# Young's modulus, transverse speed of sound and bulk modulus for crystals of space group I4/mmm

For 11 crystals of space group I4/mmm we calculated the Young's modulus, transverse speed of sound and bulk modulus with r2SCAN in VASP. The values are set out in the following table.

```
crystal      Young's modulus (GPa)  transverse speed of sound (km/s)  bulk modulus (GPa)
Sc2InN3                      334.1                              4.88                 202
WGe2                         368.1                              3.59                 192
Y2GaN3                       268.3                              4.27                 162
Cu5Ag3                       120.4                              2.14                 137
HfAl3                        221.4                              3.84                 116
Sc2Al4FeGe2                  154.4                              3.77                 102
Sc2FeGe2Sn4                   82.8                              2.16                  82
Bi2TeO2                       91.6                              1.93                  80
Ge                           100.8                              2.85                  66
K5Ca2P3                       39.8                              2.87                  25
K5Sr2P3                       33.5                              2.42                  22
```

Sc2InN3 shows the highest bulk modulus in the table, at 202 GPa, whilst K5Sr2P3 shows the lowest, at 22 GPa. A higher Young's modulus tends to go with a higher bulk modulus, although not in every case. Compare Ge with Sc2FeGe2Sn4: Young's modulus 100.8 GPa against 82.8 GPa, bulk modulus 66 GPa against 82 GPa. Here the higher Young's modulus comes with a lower bulk modulus, contrary to the tendency.